Calculated electron affinity and minimum direct gap for films with (11-20) faces that contain oxygen

The following table gives electron affinity and minimum direct gap for 6 films with (11-20) faces that contain oxygen, as calculated by VASP 6.6.1 at the r2SCAN level.

| crystal | crystal structure | film | electron affinity (eV) | minimum direct gap (eV) |
|---|---|---|---|---|
| KClO3(11-20) | R3m | 17.1 Å | 0.947 | 5.73 |
| KBrO3(11-20) | R3m | 14.8 Å | 2.282 | 4.42 |
| TiO2(11-20) | P6_222 | 9.5 Å | 4.176 | 3.39 |
| LuGaO3(11-20) | R3c | 10.8 Å | 3.515 | 3.37 |
| MgZnO2(11-20) | P3m1 | 8.2 Å | 3.243 | 2.63 |
| WO3(11-20) | P6/mmm | 12.4 Å | 6.270 | 1.47 |

The largest electron affinity in the table is that of WO3(11-20) (6.270 eV), the smallest that of KClO3(11-20) (0.947 eV). A larger minimum direct gap mostly goes with a smaller electron affinity. The tendency does not hold for TiO2(11-20) compared with MgZnO2(11-20). Although TiO2(11-20) has the larger minimum direct gap (3.39 eV, against 2.63 eV for MgZnO2(11-20)), its electron affinity of 4.176 eV is larger than the 3.243 eV of MgZnO2(11-20).